# Density, volume per atom and formation energy across crystals that contain gallium

Below are density, volume per atom and formation energy of 16 crystals that contain gallium. None of the values is measured. They were computed in VASP with PBE.

| crystal | structure | density (g/cm³) | volume per atom (Å³) | formation energy (eV/atom) |
|---|---|---|---|---|
| Sc4GaInN6 | Pmmm | 5.372 | 11.551 | −1.17 |
| CaGa2As2 | R-3m | 4.609 | 23.735 | −0.64 |
| Al2GaBN4 | Ama2 | 4.130 | 9.575 | −0.95 |
| GaIn3As3P | Amm2 | 5.089 | 27.325 | −0.26 |
| GaP3O9 | Cc | 3.119 | 12.559 | −2.09 |
| GaAuSe2 | R3m | 6.637 | 26.561 | −0.26 |
| Al2Ga4As3P3 | Cm | 4.052 | 22.216 | −0.43 |
| LuGaGe | P-6m2 | 8.756 | 20.059 | −0.47 |
| Hf8AlGa3 | P422 | 11.542 | 19.951 | −0.37 |
| ScAlGa4As6 | Cm | 4.495 | 24.638 | −0.42 |
| GaAlN2 | Ima2 | 4.623 | 11.199 | −0.92 |
| GaIn2P3 | C222_1 | 4.442 | 24.438 | −0.28 |
| Al4GaP5 | I-4 | 2.647 | 20.863 | −0.59 |
| Zn2Ga2CdGeO8 | Cm | 5.906 | 11.713 | −1.48 |
| Gd2Al4Ga4Co | P4/mmm | 6.251 | 18.361 | −0.43 |
| AlGaIn2Sb4 | Pm | 5.085 | 33.203 | −0.11 |

At the top of the volume per atom range is AlGaIn2Sb4, with 33.203 Å³. At the bottom is Al2GaBN4, with 9.575 Å³. The volume per atom and the formation energy tend to rise together. Crystals with a larger volume per atom mostly have a higher formation energy. CaGa2As2 goes against this trend. Its volume per atom is larger than that of Hf8AlGa3, 23.735 Å³ against 19.951 Å³. Yet its formation energy is lower, −0.64 eV/atom against −0.37 eV/atom. Of the crystals listed, 3 contain nitrogen. On average, their volume per atom is 10.775 Å³. For the others it is 21.971 Å³.